Using VASP with LAK, the effective hole mass and band gap were computed for 8 crystals that contain tellurium. The table below summarises the results. The crystal structures had been relaxed with PBE+D3(BJ) before these calculations were made. No calculation was needed for the mean atomic mass, which was derived from the formula of each crystal.

| crystal | structure | hole mass (mₑ) | mean atomic mass (u) | band gap (eV) |
|---|---|---|---|---|
| BiSbTeSe2 | R3m | 0.126 | 123.26 | 0.7 |
| Al4TeSeS2 | P3m1 | 0.306 | 47.33 | 0.9 |
| GaIn3TeSe3 | P3m1 | 0.405 | 97.34 | 0.8 |
| InSbTeSe2 | R3m | 0.503 | 104.42 | 0.6 |
| GaIn3TeSe3 | Cm | 0.243 | 97.34 | 1.0 |
| Ga4TeSeS2 | P3m1 | 0.273 | 68.70 | 1.0 |
| MoTeSe | P6_3mc | 0.987 | 100.84 | 0.7 |
| MoTeSe | R3m | 0.966 | 100.84 | 0.7 |

On the whole, where the mean atomic mass was higher, the band gap was smaller. One exception was GaIn3TeSe3 (Cm), whose mean atomic mass of 97.34 u was higher than the 47.33 u of Al4TeSeS2, while its band gap, 1.0 eV, was larger than that of Al4TeSeS2, 0.9 eV.